### Point defects in crystals that contain rubidium: maximum gap near the Fermi level and change in volume per atom

The table below lists maximum gap near the Fermi level and change in volume per atom for 16 point defects in crystals that contain rubidium. All values were calculated with PBEsol in Quantum ESPRESSO.

\begin{tabular}{lrrrr}
\hline
crystal & crystal structure & defect & max. gap near the Fermi level (eV) & change in volume (\%) \\
\hline
CsRbNiF6 & F-43m & Sr-doped, cell of 36 atoms & 1.480 & -4.4 \\
Rb2Te & antifluorite & S-doped, cell of 24 atoms & 1.848 & -3.2 \\
Rb2PdCl6 & Fm-3m & Ba-doped, cell of 36 atoms & 1.144 & -2.8 \\
Rb2KAlF6 & Fm-3m & Na-doped, cell of 40 atoms & 6.643 & -2.7 \\
CsRb3H4 & Pm-3m & K-doped, cell of 32 atoms & 2.387 & -2.6 \\
RbIO3 & R3m & 14.3\% Ba & 2.190 & -2.3 \\
RbH & rock salt & Na-doped, cell of 54 atoms & 2.690 & -1.8 \\
Rb2Zr3OF12 & R-3m & Tl-doped, cell of 36 atoms & 5.291 & -0.2 \\
RbF & rock salt & O-doped, cell of 32 atoms & 4.068 & 0.4 \\
RbI & CsCl type & Cs-doped, cell of 32 atoms & 3.432 & 0.8 \\
RbAuO & I4/mmm & 8.33\% F & 0.777 & 0.9 \\
RbK2Cl3 & I4/mmm & Br-doped, cell of 30 atoms & 4.853 & 1.2 \\
RbKSe3 & P1 & As-doped, cell of 30 atoms & 0.766 & 1.3 \\
RbCl & Cmmm & Se-doped, −1.2\% biaxial strain in the (110) plane, cell of 32 atoms & 3.410 & 1.4 \\
RbCuO & I4/mmm & 25\% N & 0.466 & 2.3 \\
RbLiSe & P4/nmm & Cd-doped, cell of 24 atoms & 1.772 & 4.2 \\
\hline
\end{tabular}

No clear link between the maximum gap near the Fermi level and the change in volume per atom appears in these results. The 4 crystals that contain fluorine have a mean maximum gap near the Fermi level of 4.370 eV. The others average 2.145 eV. The maximum gap near the Fermi level of Na-doped Rb2KAlF6 is the largest in the set (6.643 eV). The maximum gap near the Fermi level of RbCuO with 25% N is the smallest (0.466 eV).